**Crystals that contain cadmium, calculated Young's modulus and bulk modulus**

For 9 crystals that contain cadmium, the table lists Young's modulus and bulk modulus as calculated at the PET-MAD-S 1.6 level in UPET.

| crystal | structure | Young's modulus (GPa) | bulk modulus (GPa) |
|---|---|---|---|
| SrLi2CdSb2 | Pmc2_1 | 44 | 26.6 |
| Mg3CdTe3Se | Pmm2 | 36 | 38.1 |
| MgZnCd6Hg2Te10 | Pm | 34 | 38.7 |
| Cd8Te4Se3S | P3m1 | 35 | 42.6 |
| Zn2Cd2Te3Se | R3m | 48 | 44.0 |
| MgCdSe2 | P-6m2 | 41 | 52.5 |
| CdPb2Se3 | P-3m1 | 54 | 53.7 |
| MgZnCd4S6 | P3m1 | 49 | 61.3 |
| Be4CdSe4S | Imm2 | 108 | 73.6 |

The bulk modulus is highest for Be4CdSe4S and lowest for SrLi2CdSb2. As a rule, a higher bulk modulus goes with a higher Young's modulus in this table, with some exceptions. Cd8Te4Se3S goes against this. Its bulk modulus is higher than that of SrLi2CdSb2 (42.6 GPa against 26.6 GPa), yet its Young's modulus is lower (35 GPa against 44 GPa).